### Crystals that contain sulfur: volume per atom and density

The table below holds 16 crystals that contain sulfur. Its columns give the volume per atom and density. The values come from calculations with PBE+D3(BJ) in VASP.

```
crystal      structure  volume per atom (Å³)  density (g/cm³)
MgZnS10           C2/m                 22.26            2.550
TiPS3              R-3                 18.14            3.204
P2SeS2              Cm                 19.40            3.510
Al8Te3Se3S2         Pm                 26.03            3.587
AgSO3F            C2/m                 14.68            3.902
VSnS4             C2/m                 19.51            4.225
Sn4SeS7             Cm                 22.93            4.696
GaCuTeS             Pm                 23.67            5.138
ZrNbTeS3          P3m1                 21.16            5.335
Sn3Se4S2          P3m1                 24.54            5.536
NbMo3Se2S6        P3m1                 18.13            5.580
VMo2Se3S3         P3m1                 18.09            5.873
HfTaSnS6          P3m1                 20.80            5.948
Nb3WSe4S4           Cm                 19.65            6.386
Au2SO4            Fddd                 16.45            7.066
ReMoSe2S2           Pm                 18.27            7.640
```

The density does not follow the volume per atom in any clear way. Neither rises nor falls with the other. The density of a crystal follows from two numbers. One is the mean atomic mass, in u. The other is the volume per atom, in Å³. Their ratio, times 1.6605, gives g/cm³. The range of the density runs from 2.550 g/cm³ for MgZnS10 to 7.640 g/cm³ for ReMoSe2S2.